**Films that contain tin: band gap, electron affinity and ionisation energy**

For each of 11 films that contain tin, band gap, electron affinity and ionisation energy are given. These were obtained with PBE, run in CP2K. Structures were relaxed beforehand with PBEsol, not with the method used here.

```
crystal            crystal structure              film  band gap (eV)  electron affinity (eV)  ionisation energy (eV)
Ge2SnC3(010)                    Imm2  15.0 Å, H-capped           1.60                     2.6                    4.24
GeSnN2(010)                     Ima2            11.5 Å           0.66                     3.8                    4.44
Ge4SnTe4Se(11-20)                R3m             4.2 Å           0.61                     3.9                    4.49
SnPbTeSe(11-20)                  R3m             8.8 Å           0.76                     3.8                    4.54
SiGe4Sn(100)                    Imm2   6.1 Å, H-capped           1.07                     3.5                    4.59
Ge2SnTe2Se(11-20)               P3m1             8.3 Å           0.66                     4.0                    4.64
SnPb4Se5(11-20)                 R-3m             4.3 Å           1.35                     3.3                    4.68
Sn4PbSe5(100)                 I4/mmm             4.2 Å           1.17                     3.5                    4.68
Ca2SnO4(010)                    Pbam             9.7 Å           2.73                     2.4                    5.10
Cd2SnTeSe2(11-20)               P3m1             4.2 Å           2.01                     3.3                    5.35
HfSnO4(010)                   P2_1/m             5.2 Å           1.78                     4.2                    5.97
```

Ca2SnO4(010) has the largest band gap in the table, at 2.73 eV. Ge4SnTe4Se(11-20) has the smallest, at 0.61 eV. A tendency is seen: as the band gap rises, the ionisation energy mostly rises with it. Compare Ge2SnC3(010) (band gap 1.60 eV, ionisation energy 4.24 eV) with Ge2SnTe2Se(11-20) (band gap 0.66 eV, ionisation energy 4.64 eV). Ge2SnC3(010) has the larger band gap, yet the lower ionisation energy. The 5 crystals that contain germanium have a mean band gap of 0.92 eV, the others a mean of 1.63 eV.